The table lists the maximum shift of a host atom, defect formation energy and density of states near the Fermi level of 9 point defects in crystals that contain molybdenum, all calculated with PBEsol in GPAW 26.7.0.

\begin{tabular}{lrrrrr}
\hline
crystal & crystal structure & defect & max. shift of a host atom (Å) & defect formation energy (eV) & DOS within 0.4 eV of the Fermi level (states/eV per atom) \\
\hline
W2Mo2Si5Ge3 & Pm & Si-on-W antisite (next to 4 Ge and 6 Si), cell of 24 atoms & 0.22 & 4.1 & 0.3 \\
HfTiMo2N2 & Pm & Mo-on-Hf antisite, cell of 24 atoms & 0.05 & 1.5 & 0.5 \\
MoN & P6\_3mc & O interstitial, cell of 33 atoms & 0.33 & 4.4 & 0.4 \\
RhMo & R-3m & Rh vacancy, −1\% biaxial strain in the (0001) plane, cell of 31 atoms & 0.03 & 3.0 & 1.0 \\
W3MoSi7Ge & Pmm2 & Ge-on-Si antisite (site 1 of 5), cell of 24 atoms & 0.03 & 0.7 & 0.2 \\
Be2Mo & P6\_3/mmc & Mo-on-Be antisite (site 1 of 2), cell of 36 atoms & 0.13 & 3.3 & 0.3 \\
TiAl4Mo & Amm2 & Al vacancy (site 2 of 4), −1\% biaxial strain in the (010) plane, cell of 35 atoms & 0.16 & 1.5 & 0.6 \\
NbMoB4 & P6/mmm & Mo-on-Nb antisite, cell of 24 atoms & 0.01 & 1.3 & 0.4 \\
TiPd2MoSi4 & P4/mmm & Ti vacancy, cell of 31 atoms & 0.11 & 2.1 & 0.5 \\
\hline
\end{tabular}

At the top of the range in maximum shift of a host atom stands the O interstitial in MoN with 0.33 Å. At the bottom stands the Mo-on-Nb antisite in NbMoB4 with 0.01 Å. The table shows a tendency for the maximum shift of a host atom to increase along with the defect formation energy. The Rh vacancy in RhMo and the Al vacancy in TiAl4Mo run against this trend: the Rh vacancy in RhMo has the higher defect formation energy (3.0 eV against 1.5 eV), yet its maximum shift of a host atom is smaller, 0.03 Å against 0.16 Å. All defects here are neutral. Their energies assume that atoms are exchanged with the pure elements.